Computed values for rubidium vacancies: defect formation energy, outward shift of the neighbours and maximum shift of a host atom

This table gives 8 rubidium vacancies and their defect formation energy, outward shift of the neighbours and maximum shift of a host atom. All values come from MACE-MPA-0 calculations run in MACE.

```json
[
  {"crystal": "Rb2SnO2", "crystal structure": "P2_12_12_1", "defect": "Rb vacancy (4-fold site), cell of 39 atoms", "defect formation energy (eV)": 1.5, "mean outward shift of neighbours (Å)": 0.14, "max. shift of a host atom (Å)": 1.00},
  {"crystal": "Rb3AuO2", "crystal structure": "R-3c", "defect": "Rb vacancy, cell of 23 atoms", "defect formation energy (eV)": 0.9, "mean outward shift of neighbours (Å)": 0.24, "max. shift of a host atom (Å)": 0.72},
  {"crystal": "Rb2Sn2O3", "crystal structure": "R-3m", "defect": "Rb vacancy (site 2 of 2), cell of 27 atoms", "defect formation energy (eV)": 1.8, "mean outward shift of neighbours (Å)": 0.19, "max. shift of a host atom (Å)": 0.20},
  {"crystal": "RbMgBO3", "crystal structure": "P6_3/mmc", "defect": "Rb vacancy, cell of 35 atoms", "defect formation energy (eV)": 2.2, "mean outward shift of neighbours (Å)": -0.08, "max. shift of a host atom (Å)": 0.16},
  {"crystal": "RbLuSe2", "crystal structure": "R-3m", "defect": "Rb vacancy, cell of 27 atoms", "defect formation energy (eV)": 1.9, "mean outward shift of neighbours (Å)": 0.00, "max. shift of a host atom (Å)": 0.13},
  {"crystal": "RbNbO3", "crystal structure": "Amm2", "defect": "Rb vacancy, cell of 29 atoms", "defect formation energy (eV)": 3.3, "mean outward shift of neighbours (Å)": 0.01, "max. shift of a host atom (Å)": 0.12},
  {"crystal": "RbI", "crystal structure": "rock salt", "defect": "Rb vacancy, cell of 31 atoms", "defect formation energy (eV)": -0.9, "mean outward shift of neighbours (Å)": 0.12, "max. shift of a host atom (Å)": 0.12},
  {"crystal": "Rb", "crystal structure": "bcc", "defect": "Rb vacancy, cell of 31 atoms", "defect formation energy (eV)": 0.2, "mean outward shift of neighbours (Å)": -0.09, "max. shift of a host atom (Å)": 0.09}
]
```

Crystals with a larger maximum shift of a host atom mostly have a larger outward shift of the neighbours as well. The Rb vacancy in RbMgBO3 goes against this tendency when set beside the Rb vacancy in RbI. Its maximum shift of a host atom is larger (0.16 Å against 0.12 Å). Its outward shift of the neighbours is smaller (-0.08 Å against 0.12 Å). Of the crystals in the table, the Rb vacancy in Rb2SnO2 has the largest maximum shift of a host atom, at 1.00 Å. The Rb vacancy in Rb has the smallest, at 0.09 Å. All defects here are neutral, and their energies refer to atoms exchanged with the pure elements.